19 phosphorus-doped crystals with their density of states near the Fermi level and substitution energy, calculated with PBEsol in VASP.

| crystal | crystal structure | defect | DOS within 0.4 eV of the Fermi level (states/eV per atom) | substitution energy (eV) |
|---|---|---|---|---|
| Nb6AlAs | Pm-3 | P-doped, cell of 32 atoms | 1.0 | -0.337 |
| Mo5SiB2 | I4/mcm | P-doped, cell of 32 atoms | 0.6 | 0.351 |
| MgNi3C | Pm-3m | P-doped, cell of 40 atoms | 0.6 | -0.716 |
| OsO2 | P4_2/mnm | P-doped, cell of 24 atoms | 0.5 | 3.322 |
| Cu3Se2 | Cmm2 | P-doped, cell of 30 atoms | 0.5 | 0.295 |
| GeSb2Te4 | R-3m | P-doped, cell of 28 atoms | 0.5 | 0.826 |
| Zr3InN2 | P6_3/mmc | P-doped, cell of 36 atoms | 0.5 | 2.275 |
| ZrTi4N5 | I4/m | P-doped, cell of 30 atoms | 0.4 | 3.701 |
| Ti4NbAl2C3 | R3m | P-doped, cell of 40 atoms | 0.4 | 1.536 |
| TaNbCN | P3m1 | P-doped, cell of 32 atoms | 0.4 | 2.595 |
| Ta2W3CN4 | P-6m2 | P-doped, cell of 40 atoms | 0.4 | 1.239 |
| TaNbC2 | R-3m | P-doped, cell of 28 atoms | 0.3 | 1.463 |
| TaMoN2 | P3m1 | P-doped, cell of 32 atoms | 0.3 | 1.624 |
| TaSi4C5 | P3m1 | P-doped, cell of 40 atoms | 0.2 | -0.179 |
| Si3Sn2 | R-3m | P-doped, cell of 30 atoms | 0.2 | -0.386 |
| Si2Ge5Sn | P3m1 | P-doped, cell of 32 atoms | 0.2 | 0.298 |
| Si4Ge3C | Amm2 | P-doped, cell of 32 atoms | 0.1 | -0.790 |
| ZrHfAl4C5 | R3m | P-doped, cell of 33 atoms | 0.1 | 0.051 |
| Si3Ge3Sn2 | Cm | P-doped, cell of 32 atoms | 0.1 | 0.319 |

- P-doped ZrTi4N5 tops the table in substitution energy with 3.701 eV, and P-doped Si4Ge3C comes last with -0.790 eV.
- Density of states near the Fermi level shows no clear dependence on substitution energy among these crystals.
- For the 5 crystals that contain nitrogen, the mean substitution energy is 2.287 eV, compared with 0.432 eV for the rest.

Defect energies are for neutral defects, with atoms exchanged with the pure elements.